### Minimum direct gap and electron affinity of films with (100) faces

We calculated the minimum direct gap and electron affinity of 12 films with (100) faces with HSE06. The calculations used VASP. The table gives the results. The crystal structures were relaxed with r2SCAN beforehand.

| crystal | crystal structure | film | minimum direct gap (eV) | electron affinity (eV) |
|---|---|---|---|---|
| Ag2HgGeSe4(100) | I-42m | 5.9 Å | 2.0 | 4.3 |
| Al5As3P2(100) | I-4m2 | 5.9 Å | 1.1 | 4.9 |
| GaIn2Sb3(100) | Imm2 | 4.5 Å | 2.0 | 3.5 |
| InCd2CuS4(100) | I-42m | 8.5 Å | 2.2 | 3.7 |
| PbO2(100) | rutile | 7.5 Å | 1.6 | 7.1 |
| AlInP2(100) | Pmn2_1 | 6.0 Å | 2.2 | 4.1 |
| Al3Ga2Sb5(100) | Imm2 | 4.4 Å | 2.0 | 3.6 |
| In3SbAsP(100) | Imm2 | 10.9 Å | 1.1 | 3.9 |
| KCdSb(100) | P4/nmm | 19.2 Å | 0.9 | 2.7 |
| CaPdBN(100) | P4/nmm | 13.1 Å | 0.4 | 3.0 |
| AlGa4Sb5(100) | Imm2 | 6.5 Å | 0.8 | 4.5 |
| GaInAs2(100) | Pmn2_1 | 16.5 Å | 1.4 | 3.9 |

Electron affinity and minimum direct gap vary without a clear pattern across the table.